# Volume per atom and maximum zone-centre phonon frequency without LO shift of crystals that contain iron

Calculations with PET-OMat-S, run in UPET, supply the volume per atom and maximum zone-centre phonon frequency without LO shift of the 13 crystals that contain iron in the table.

| crystal | volume per atom (Å³) | max. phonon at Γ, no LO shift (cm⁻¹) |
|---|---|---|
| MnFe2Co (P3m1) | 10.31 | 273.76 |
| Sc2CrFeO6 (R3) | 11.12 | 623.20 |
| Mn3Fe2Ni3 (Pmmm) | 11.28 | 268.32 |
| AlFe (CsCl type) | 11.88 | 342.00 |
| Fe8Co5Pd3 (Cmm2) | 12.48 | 281.74 |
| Fe9Pt2Ge (Cmmm) | 12.70 | 269.70 |
| Fe2Ni3Pd3 (Pm) | 12.87 | 274.10 |
| FeCoNi3Pt3 (Pmm2) | 12.93 | 244.38 |
| Fe11NiPt4 (Pmmm) | 12.94 | 262.16 |
| Fe2BiSbO6 (Cm) | 14.36 | 685.52 |
| AlFe4Pd2Bi (R3m) | 14.98 | 311.07 |
| ZrInFeCo (F-43m) | 15.36 | 217.69 |
| Li2FeCl4 (Cmmm) | 19.53 | 330.46 |

The maximum zone-centre phonon frequency without LO shift ranges from 217.69 cm⁻¹ for ZrInFeCo to 685.52 cm⁻¹ for Fe2BiSbO6. The volume per atom varies from crystal to crystal without any evident link to the maximum zone-centre phonon frequency without LO shift.